# Crystals that contain tantalum: calculated mean nearest-neighbour distance, maximum zone-centre phonon frequency without LO shift and minimum optical phonon frequency

For 6 crystals that contain tantalum, the mean nearest-neighbour distance, maximum zone-centre phonon frequency without LO shift and minimum optical phonon frequency were calculated with r2SCAN using VASP 6.6.1, and the results are collected in the table below.

```
crystal,structure,mean nearest-neighbour distance (Å),"max. phonon at Γ, no LO shift (cm⁻¹)",min. optical phonon at Γ (cm⁻¹)
TaGe2B,P3m1,2.27,560.53,116.0
Ba2TaRuO6,Fm-3m,2.18,790.32,123.3
TaRh3,Cu3Au type,2.74,228.12,126.2
TaWN2,Pmm2,2.21,603.50,140.4
TaNi2,I4/mmm,2.58,257.85,175.1
TaSi2B,P3m1,2.28,506.72,232.8
```

The mean nearest-neighbour distance and the maximum zone-centre phonon frequency without LO shift place the crystals in exactly opposite orders. In terms of mean nearest-neighbour distance, the extremes are TaRh3 (2.74 Å) and Ba2TaRuO6 (2.18 Å).